### A table of effective electron mass and minimum direct gap for crystals of two elements

Here are 8 crystals of two elements, each with its effective electron mass and minimum direct gap as calculated with RPBE in GPAW. Relaxation of the structures was done separately, with PBEsol.

```
crystal            electron mass (mₑ)  minimum direct gap (eV)
Ga2Se3 (P6_122)                 0.146                    1.332
CdS (zinc blende)               0.140                    1.331
SiO2 (P3_221)                   0.508                    6.223
MgS (rock salt)                 0.351                    3.924
Cu2O (Pn-3m)                    0.944                    0.592
SiO2 (rutile)                   0.441                    5.184
Rb2Se3 (Cmc2_1)                 0.487                    0.953
Si3N4 (P31c)                    0.693                    4.829
```

There is no obvious link between the minimum direct gap and the effective electron mass here. Cu2O has the largest effective electron mass in the table, at 0.944 mₑ. CdS has the smallest effective electron mass, at 0.140 mₑ. The mean effective electron mass is 0.631 mₑ among the 3 crystals that contain oxygen and 0.363 mₑ among the others.